Below are the maximum zone-centre phonon frequencies without LO shift of 9 crystals of space group Ama2. The calculations used PET-MAD-S 1.6 as implemented in UPET. The mean atomic mass was obtained from the formula and is not an output of the runs.

| crystal | max. phonon at Γ, no LO shift (cm⁻¹) | mean atomic mass (u) |
|---|---|---|
| LiTaGaP3 | 480 | 58.42 |
| SiGe | 474 | 50.36 |
| LiTaAlP3 | 423 | 51.30 |
| ZnCu2GeS4 | 378 | 49.17 |
| SnPb2S4 | 344 | 94.48 |
| Ba2SnS4 | 344 | 74.52 |
| ZnCu2PbS4 | 312 | 65.99 |
| NbW3 | 278 | 161.11 |
| TaW3 | 239 | 183.12 |

The maximum zone-centre phonon frequency without LO shift and the mean atomic mass tend to move in opposite directions: a higher maximum zone-centre phonon frequency without LO shift usually comes with a lower mean atomic mass. LiTaGaP3 and ZnCu2GeS4 run counter to this tendency. The maximum zone-centre phonon frequency without LO shift of LiTaGaP3 (480 cm⁻¹) exceeds that of ZnCu2GeS4 (378 cm⁻¹), whereas the mean atomic mass of LiTaGaP3 (58.42 u) is higher than that of ZnCu2GeS4 (49.17 u). The maximum zone-centre phonon frequency without LO shift is highest for LiTaGaP3, at 480 cm⁻¹, and lowest for TaW3, at 239 cm⁻¹.